Each row of the table corresponds to one of 13 point defects in crystals that contain tellurium and gives its change in volume per atom, substitution energy, distance to the site's neighbours and density of states near the Fermi level. The values were calculated with PBEsol using the unnamed code.

\begin{tabular}{lrrrrrr}
\hline
crystal & crystal structure & defect & change in volume (\%) & substitution energy (eV) & mean distance to neighbours (Å) & DOS within 0.4 eV of the Fermi level (states/eV per atom) \\
\hline
Zr5Te4 & I4/m & Hf-doped, cell of 27 atoms & -0.292 & 0.40 & 2.962 & 0.6 \\
Hf5Te4 & I4/m & Cl-doped, cell of 27 atoms & -1.429 & 0.51 & 2.768 & 0.5 \\
PdTe & NiAs type & Cl-doped, cell of 32 atoms & -0.638 & 0.31 & 2.842 & 0.5 \\
Mn2CrTe3 & C2/m & Bi-doped, cell of 24 atoms & 7.819 & 1.02 & 3.098 & 0.5 \\
Cu3SbTe4 & I-42m & Zn-doped, cell of 32 atoms & 1.090 & -0.41 & 2.634 & 0.4 \\
GaInTe2 & R-3m & Cd-doped, cell of 52 atoms & -0.306 & -0.01 & 2.999 & 0.4 \\
ZrTe & WC type & I-doped, cell of 36 atoms & 0.094 & 1.07 & 2.914 & 0.4 \\
K2Ag8Te3Se3 & Pmm2 & Rb-doped, cell of 32 atoms & 0.756 & -0.03 & 3.890 & 0.3 \\
CdCu2SnTe2Se2 & Fmm2 & Cl-doped, cell of 32 atoms & -1.399 & -0.49 & 2.636 & 0.3 \\
PtTeS & Cm & As-doped, cell of 36 atoms & -1.330 & -0.03 & 2.501 & 0.3 \\
GaCuTe2 & R3m & Mg-doped, cell of 28 atoms & 2.921 & -0.84 & 2.762 & 0.2 \\
Ag2HgSnTe2Se2 & Fmm2 & Cd-doped, cell of 32 atoms & -0.105 & -0.55 & 2.752 & 0.2 \\
Cd4TeS3 & R-3m & Al-doped, cell of 32 atoms & -0.744 & -0.62 & 2.529 & 0.1 \\
\hline
\end{tabular}

Across the table, crystals with a higher substitution energy tend to have a higher density of states near the Fermi level as well, although the trend is not strict. Set against Hf-doped Zr5Te4, I-doped ZrTe breaks the pattern: with 1.07 eV its substitution energy is higher than the 0.40 eV of Hf-doped Zr5Te4, but with 0.4 states/eV per atom its density of states near the Fermi level is lower than the 0.6 states/eV per atom of Hf-doped Zr5Te4. Of all entries, I-doped ZrTe has the highest substitution energy, at 1.07 eV, while Mg-doped GaCuTe2 has the lowest substitution energy, at -0.84 eV.

All defects are neutral, and their energies refer to atoms exchanged with the pure elements.